This brief covers 13 crystals of space group R3m that contain oxygen. The elastic constant C13, transverse speed of sound and density in the table come from my PBE calculations in VASP.

| crystal | C13 (GPa) | transverse speed of sound (km/s) | density (g/cm³) |
|---|---|---|---|
| NaCu3SO | 32.07 | 1.10 | 3.81 |
| CuSbSO | 28.97 | 1.93 | 5.47 |
| BaSrSO | 34.22 | 2.20 | 4.56 |
| BaCeO2F2 | 63.23 | 2.23 | 5.68 |
| ZrHfPb2O6 | 74.58 | 2.54 | 8.73 |
| TiGe2SnO6 | 59.21 | 2.67 | 5.07 |
| Zn3Ga2O6 | 97.45 | 2.88 | 5.62 |
| AlAsO3 | 21.15 | 3.13 | 4.29 |
| ScZnInO4 | 84.46 | 3.15 | 5.24 |
| SrTiO3 | 56.96 | 3.40 | 4.94 |
| Mg2ZnCdO4 | 86.30 | 3.55 | 5.62 |
| MgScGaO4 | 107.69 | 4.03 | 4.15 |
| ScAlO3 | 137.51 | 5.04 | 3.74 |

Where the transverse speed of sound is higher, the elastic constant C13 is usually higher too. Compare AlAsO3 with BaCeO2F2: AlAsO3 has the higher transverse speed of sound (3.13 km/s versus 2.23 km/s), but an elastic constant C13 (21.15 GPa) that is lower than that of BaCeO2F2 (63.23 GPa). For AlAsO3 and ScZnInO4, a near match in transverse speed of sound (3.13 km/s, 3.15 km/s) comes with a clear gap in elastic constant C13 (21.15 GPa, 84.46 GPa).

PBE tends to overestimate volumes slightly. The densities here are correspondingly slightly too low. These calculations do not show whether every one of these crystals can be made, and some exist only on paper.